We report the net spin moment per atom and density of states near the Fermi level of 8 crystals of space group R-3m. All values were computed with PBEsol in the unnamed plane-wave code.

<table>
<tr><th>crystal</th><th>net moment per atom (μB)</th><th>DOS within 0.2 eV of the Fermi level (states/eV per atom)</th></tr>
<tr><td>In2Co3O2</td><td>0.091</td><td>0.82</td></tr>
<tr><td>Ni3Au2</td><td>0.322</td><td>1.35</td></tr>
<tr><td>Ca3Ce3CdPb</td><td>0.336</td><td>2.66</td></tr>
<tr><td>Co3Ag3Sn2</td><td>0.407</td><td>1.12</td></tr>
<tr><td>Co3Cu3Sn2</td><td>0.417</td><td>1.05</td></tr>
<tr><td>Co3Au3Sn2</td><td>0.436</td><td>0.89</td></tr>
<tr><td>Ni6Pt</td><td>0.588</td><td>1.64</td></tr>
<tr><td>Co6Cu</td><td>1.361</td><td>0.97</td></tr>
</table>

At 1.361 μB, Co6Cu shows the largest net spin moment per atom of the set. In2Co3O2 shows the smallest, with 0.091 μB. Knowing the net spin moment per atom of a crystal here does not indicate its density of states near the Fermi level in any clear way. Along the series Co3Cu3Sn2 0.417 μB, Co3Ag3Sn2 0.407 μB, Co3Au3Sn2 0.436 μB, one element moves down its group. The net spin moment per atom does not change in one direction throughout.